Comparing crystals that contain arsenic by density and volume per atom

None of the numbers below were measured. The density and volume per atom of these 9 crystals that contain arsenic were calculated with BLYP+D3(BJ) in the unnamed code. The mean atomic mass is simply worked out from the formula, not calculated like the other properties.

```
crystal     structure  mean atomic mass (u)  density (g/cm³)  volume per atom (Å³)
GeAs             I4mm                  73.8              6.0                  20.6
BAs       zinc blende                  42.9              5.3                  13.6
ScAs        rock salt                  59.9              5.1                  19.6
SnAs        rock salt                  96.8              6.7                  23.9
BaPd2As2       P4/mmm                 100.0              7.8                  21.3
InAs        rock salt                  94.9              6.8                  23.2
SbAs              R3m                  98.3              6.4                  25.6
AlAs      zinc blende                  51.0              3.8                  22.4
GaAs      zinc blende                  72.3              5.2                  22.9
```

BaPd2As2 has the highest density in the table, at 7.8 g/cm³, and AlAs the lowest, at 3.8 g/cm³. Look down the table and a trend appears: crystals whose density is higher usually have a mean atomic mass that is higher. The trend does not hold for BAs and ScAs. With 5.3 g/cm³ against 5.1 g/cm³, BAs is the one whose density is higher, but its mean atomic mass is lower (42.9 u against 59.9 u). Despite its heavier atoms, ScAs falls behind BAs in density. Each of its atoms occupies 19.6 Å³, against 13.6 Å³ in BAs, and since density is mean atomic mass divided by volume per atom, this is the whole story. A similar density does not guarantee a similar mean atomic mass. BAs and GaAs are close in density (5.3 g/cm³ and 5.2 g/cm³) yet differ clearly in mean atomic mass (42.9 u and 72.3 u).